For 7 crystals that contain nickel, we calculated net spin moment per atom, density and volume per atom with r2SCAN as implemented in VASP, and the results are collected below. The formula alone gives the mean atomic mass, so that column does not depend on the calculations.

| crystal | mean atomic mass (u) | net moment per atom (μB) | density (g/cm³) | volume per atom (Å³) |
|---|---|---|---|---|
| K2MgNiF6 (P4/mmm) | 27.52 | 0.2 | 3.606 | 12.67 |
| KMgNiIO6 (P312) | 34.50 | 0.2 | 3.811 | 15.03 |
| Fe3NiN (Pm-3m) | 48.05 | 1.8 | 7.426 | 10.74 |
| Sr2NiWO6 (I4/m) | 51.38 | 0.2 | 6.949 | 12.28 |
| Cs4CdNi3F12 (R-3m) | 52.41 | 0.3 | 5.228 | 16.64 |
| FeNi3 (Fm-3m) | 57.98 | 1.2 | 8.837 | 10.90 |
| CoNiCuIr (P3m1) | 93.35 | 0.8 | 12.741 | 12.17 |

As a rule, crystals with a larger net spin moment per atom here also have a higher density, though not every pair follows it. Look at Fe3NiN and CoNiCuIr to see that the rule is not strict: Fe3NiN has a larger net spin moment per atom (1.8 μB against 0.8 μB), but a lower density (7.426 g/cm³ against 12.741 g/cm³).